### Density of states near the Fermi level and work function computed for films with (110) faces

The density of states near the Fermi level and work function of 9 films with (110) faces are given in the table. All of them were obtained from calculations with LDA in SIESTA. The crystal structures themselves had been relaxed beforehand with a different method, PBEsol.

```
crystal	crystal structure	film	DOS within 0.2 eV of the Fermi level (states/eV per atom)	work function (eV)
ZrN(110)	rock salt	11.3 Å	0.4	2.64
ScVGe4(110)	F222	8.7 Å	0.7	4.12
ZnNi(110)	P4/mmm	9.4 Å	0.4	4.27
TiAlCo2(110)	P4/mmm	4.1 Å	0.9	4.41
Fe3NiB2(110)	Fmm2	7.2 Å	0.8	4.58
MnRh2Sn(110)	Heusler	8.8 Å	0.6	4.69
AlNiCu(110)	I4mm	8.2 Å	0.5	4.92
MnAu4(110)	I4/m	9.1 Å	0.4	4.97
NiPtSi(110)	half-Heusler	7.7 Å	0.5	5.15
```

I could not find any clear connection between the density of states near the Fermi level and the work function in these crystals.